# Crystals of space group R3m that contain arsenic: calculated band gaps

This screening covered 11 crystals of space group R3m that contain arsenic. Their band gaps were computed with PBE+D3(BJ) in VASP and are collected in the table. The atomic positions and cell shapes had already been relaxed with PBE, not with the method used for these calculations. Unlike the other columns, the mean atomic mass comes from the formula alone, not from the calculations.

| crystal | band gap (eV) | mean atomic mass (u) |
|---|---|---|
| Ga2SbAs | 0.00 | 84.03 |
| Al2Ga2SbAs3 | 0.00 | 67.49 |
| Al2Ga2As3N | 0.00 | 54.02 |
| GaInAs2 | 0.00 | 83.60 |
| AlBAs2 | 0.44 | 46.91 |
| GaAlAs2 | 0.64 | 61.64 |
| Ga5As2P3 | 0.85 | 59.14 |
| Al2Ga2As3P | 0.98 | 56.14 |
| Al5As2P3 | 1.31 | 37.77 |
| Al4AsP3 | 1.34 | 34.47 |
| Al2AsP | 1.36 | 39.96 |

For the other crystals the mean band gap is 0.18 eV, whereas the 5 crystals that contain phosphorus average 1.17 eV. Crystals with a larger band gap tend to have a lower mean atomic mass, though not without exceptions. The trend has exceptions. GaAlAs2 has a larger band gap than Al2Ga2As3N (0.64 eV against 0.00 eV), yet its mean atomic mass, 61.64 u, is higher than that of Al2Ga2As3N, 54.02 u.